### Formation energy, mean nearest-neighbour distance and density of crystals that contain oxygen, calculated

Calculated values of formation energy, mean nearest-neighbour distance and density follow for 6 crystals that contain oxygen. Method: SevenNet-0. Program: SevenNet 0.13.0.

| crystal | structure | formation energy (eV/atom) | mean nearest-neighbour distance (Å) | density (g/cm³) |
|---|---|---|---|---|
| KSrLaTeO6 | F-43m | −1.9800 | 2.1876 | 5.2 |
| BaRu2PbO6 | Imm2 | −1.3645 | 2.1294 | 8.1 |
| CsLaSi2O6 | P4/mmm | −2.3270 | 2.0303 | 6.5 |
| GaCd2AgO4 | Aem2 | −1.1010 | 2.0171 | 6.2 |
| ScInSi2O7 | C2/c | −2.7460 | 1.7280 | 4.1 |
| AlPO4 | I-4 | −2.7051 | 1.5729 | 2.1 |

Crystals with a higher density mostly have a larger mean nearest-neighbour distance as well. Compare CsLaSi2O6 and KSrLaTeO6. Density: 6.5 g/cm³ and 5.2 g/cm³. Mean nearest-neighbour distance: 2.0303 Å and 2.1876 Å. So CsLaSi2O6 has the higher density but the smaller mean nearest-neighbour distance.